### Table of Young's modulus and minimum optical phonon frequency for crystals that contain germanium

This table gives the Young's modulus and minimum optical phonon frequency for 10 crystals that contain germanium. The values come from calculations with SevenNet-0, done in SevenNet.

```
crystal,structure,Young's modulus (GPa),min. optical phonon at Γ (cm⁻¹)
LaFeGe,P-62m,42.96,53.66
Mg2ZrGeO6,R3,179.46,156.87
Cd2SiGeN4,Pc,179.77,86.04
BaAl2AuGe,I4mm,44.65,59.72
MoSiGe,Cmcm,120.13,82.63
Ge6TeSe5,Cm,29.70,47.55
Si5Ge2Pb,R3m,27.12,30.35
Si4Ge5Pb,Imm2,37.50,28.58
Mo2Si3Ge,Amm2,144.90,90.21
MgGeO2,R-3m,113.41,-168.31
```

The minimum optical phonon frequency and the Young's modulus tend to rise together. Where the minimum optical phonon frequency is higher, the Young's modulus is mostly higher too. Ge6TeSe5 and MgGeO2 go against this tendency. The minimum optical phonon frequency of Ge6TeSe5 is higher, 47.55 cm⁻¹ against -168.31 cm⁻¹. Yet its Young's modulus is lower, 29.70 GPa against 113.41 GPa. The Young's modulus of Cd2SiGeN4 is 179.77 GPa, the highest in the table. The Young's modulus of Si5Ge2Pb is 27.12 GPa, the lowest.

The table gives imaginary frequencies as negative values. Where one appears, the structure is not stable in the form shown. Whether each crystal can be made is not settled by such calculations. Some of them exist only on paper.